The table below lists the mean nearest-neighbour distance and maximum atomic spin moment of 7 films with (11-20) faces. I calculated all values with PBEsol in GPAW.

```
crystal              crystal structure                    film  mean nearest-neighbour distance (Å)  max. spin moment of an atom (μB)
Mg3Zn5Ni2O10(11-20)                  –  8 Å, Ni at the surface                               2.0148                             1.444
NaCrS2(11-20)                    P-3m1                   5.3 Å                               2.3572                             2.691
CoRh(11-20)                       R-3m                   6.5 Å                               2.4676                             1.924
SrMn2As2(11-20)                  P-3m1                   4.0 Å                               2.4798                             2.982
TiCrSe2(11-20)                   P-3m1                   3.6 Å                               2.4839                             3.116
MnCdTeSe(11-20)                    R3m                   8.7 Å                               2.5610                             4.201
MnCdTe2(11-20)                   P-3m1                   4.1 Å                               2.8251                             4.142
```

The mean nearest-neighbour distance ranges from 2.0148 Å for Mg3Zn5Ni2O10(11-20) up to 2.8251 Å for MnCdTe2(11-20). I see a tendency for mean nearest-neighbour distance and maximum atomic spin moment to go up together, with some exceptions. There are exceptions, such as CoRh(11-20) and NaCrS2(11-20): CoRh(11-20) has the larger mean nearest-neighbour distance (2.4676 Å against 2.3572 Å), yet its maximum atomic spin moment is smaller (1.924 μB against 2.691 μB).